Using GPAW 26.7.0 and PBEsol, we determined the formation energy, volume per atom and density of states near the Fermi level of 14 crystals that contain carbon. The table summarizes these results. The column for mean atomic mass followed from the composition alone and did not depend on the calculations.

| crystal | structure | formation energy (eV/atom) | volume per atom (Å³) | mean atomic mass (u) | DOS within 0.2 eV of the Fermi level (states/eV per atom) |
|---|---|---|---|---|---|
| Y2Re4GeSnC2 | Amm2 | −0.1479 | 16.64 | 114 | 0.65 |
| ZrMoCN | P-3m1 | −0.5311 | 11.30 | 53 | 0.58 |
| Ti4ZnSiC2 | P-6m2 | −0.7347 | 13.01 | 39 | 0.49 |
| SrYIr4C4 | F222 | 0.1165 | 14.00 | 99 | 0.44 |
| Hf2PbC | P6_3/mmc | −0.7111 | 17.59 | 144 | 0.39 |
| NbSi3C4 | P-4m2 | 0.0264 | 11.30 | 28 | 0.33 |
| ScHf2C3 | P-3m1 | −0.7684 | 12.33 | 73 | 0.32 |
| Hg3Ge3B2C2 | P-6m2 | 0.9939 | 16.13 | 87 | 0.30 |
| Ge4SnC | I-4m2 | 0.4925 | 20.50 | 70 | 0.25 |
| Na6CS | P-6m2 | 0.1478 | 21.08 | 23 | 0.23 |
| GeC | Cm | 0.7616 | 12.29 | 42 | 0.15 |
| Si3Ge2C | P3m1 | 0.3369 | 17.47 | 40 | 0.14 |
| Si6GeC | Pm | 0.2046 | 17.59 | 32 | 0.10 |
| Na2Cd2TeC | Pmm2 | 0.2486 | 24.37 | 68 | 0.05 |

Crystals with a higher formation energy mostly showed a lower density of states near the Fermi level. Against this tendency, the formation energy of Hg3Ge3B2C2 (0.9939 eV/atom) exceeded that of Si6GeC (0.2046 eV/atom), while the density of states near the Fermi level of Hg3Ge3B2C2, at 0.30 states/eV per atom, was higher than that of Si6GeC, at 0.10 states/eV per atom.

A mean formation energy of 0.4403 eV/atom was found for the 6 crystals that contain germanium, and one of −0.2757 eV/atom for the rest. Among these crystals, the formation energy was highest for Hg3Ge3B2C2, with 0.9939 eV/atom, and lowest for ScHf2C3, with −0.7684 eV/atom.